Band gap, electron affinity and ionisation energy of films with (110) faces

Here you find 8 films with (110) faces with their band gap, electron affinity and ionisation energy, all calculated with r2SCAN using VASP. Before these calculations, I relaxed the crystal structures with a different method, PBE.

| crystal | crystal structure | film | band gap (eV) | electron affinity (eV) | ionisation energy (eV) |
|---|---|---|---|---|---|
| Si(110) | diamond | 5.8 Å, H-capped | 1.748 | 3.301 | 5.0 |
| CdSe(110) | zinc blende | 13.1 Å | 1.517 | 4.480 | 6.0 |
| InSb(110) | zinc blende | 18.8 Å | 0.513 | 4.209 | 4.7 |
| PbTe(110) | rock salt | 13.9 Å | 1.112 | 3.862 | 5.0 |
| PbS(110) | rock salt | 4.2 Å | 2.088 | 2.951 | 5.0 |
| BaSe(110) | rock salt | 14.1 Å | 2.083 | 1.979 | 4.1 |
| GaSb(110) | zinc blende | 13.2 Å | 0.612 | 4.091 | 4.7 |
| AlP(110) | zinc blende | 5.8 Å | 0.673 | 5.119 | 5.8 |

Of all entries, PbS(110) has the largest band gap, at 2.088 eV, and InSb(110) the smallest, at 0.513 eV. I see a tendency for electron affinity and band gap to move in opposite directions, with some exceptions. Not every pair fits. The band gap of CdSe(110) is larger than that of GaSb(110) (1.517 eV against 0.612 eV), although the electron affinity of CdSe(110) is larger (4.480 eV against 4.091 eV). I also find an exception in AlP(110) and InSb(110). With a larger electron affinity than InSb(110) (5.119 eV versus 4.209 eV), AlP(110) still has a larger band gap, 0.673 eV versus 0.513 eV.